Calculations with LDA in Quantum ESPRESSO 7.5 give the maximum gap near the Fermi level and defect formation energy listed below for 9 point defects in crystals that contain phosphorus.

```
crystal,crystal structure,defect,max. gap near the Fermi level (eV),defect formation energy (eV)
LiTiPO5,Pnma,"Li vacancy, cell of 31 atoms",3.34,5.634
Al3As2P,P3m1,"P vacancy (site 1 of 2), cell of 35 atoms",0.57,4.214
Ga2AsP,P-4m2,"P interstitial, cell of 33 atoms",0.54,3.182
Ga2BP3,Cc,"P vacancy (site 1 of 3), cell of 35 atoms",0.51,2.950
Ba2PCl,R-3m,"P vacancy, cell of 27 atoms",0.84,2.851
In2AsP,P-4m2,"P vacancy, cell of 31 atoms",0.40,2.555
GaInAsP,R3m,"As vacancy, +1.5% biaxial strain in the (0001) plane, cell of 27 atoms",0.49,1.983
K3P,P6_3/mmc,"P vacancy, cell of 23 atoms",0.36,1.149
NiSi3P4,I-42m,"Li interstitial, cell of 33 atoms",0.27,0.204
```

On the whole, a higher defect formation energy goes together with a larger maximum gap near the Fermi level in this table. The tendency does not hold for every pair. For the P interstitial in Ga2AsP, the defect formation energy is higher than for the P vacancy in Ba2PCl (3.182 eV and 2.851 eV), but the maximum gap near the Fermi level is smaller (0.54 eV and 0.84 eV).

The defect energies are for neutral defects, with atoms exchanged with the pure elements.